# Calculated values of band gaps for crystals that contain oxygen

The table lists the band gaps of 11 crystals that contain oxygen, calculated with MS2 in GPAW. Prior to these calculations, the structures were relaxed with PBEsol. The mean atomic mass was not calculated but followed directly from the formula of each crystal.

| crystal | structure | mean atomic mass (u) | band gap (eV) |
|---|---|---|---|
| Li3AlGa2O6 | C2/m | 23.6 | 4.850 |
| SiGeO4 | Pmmm | 27.5 | 3.377 |
| AlCuO2 | P6_3/mmc | 30.6 | 1.958 |
| NaNbO3 | R3c | 32.8 | 2.985 |
| Li2HgGeO4 | C222_1 | 43.9 | 1.745 |
| WMoO6 | P4mm | 47.0 | 0.327 |
| TaNbO5 | Pmm2 | 50.6 | 2.260 |
| SrO | P4/nmm | 51.8 | 3.636 |
| HfGeO4 | Cmmm | 52.5 | 1.933 |
| LuScO3 | P3m1 | 53.6 | 3.966 |
| HfTiPb2O6 | Pmm2 | 73.7 | 2.434 |

The data gave no indication that the band gap and the mean atomic mass were related. These calculations did not establish whether every crystal listed can be synthesised. Some are known only as hypothetical structures.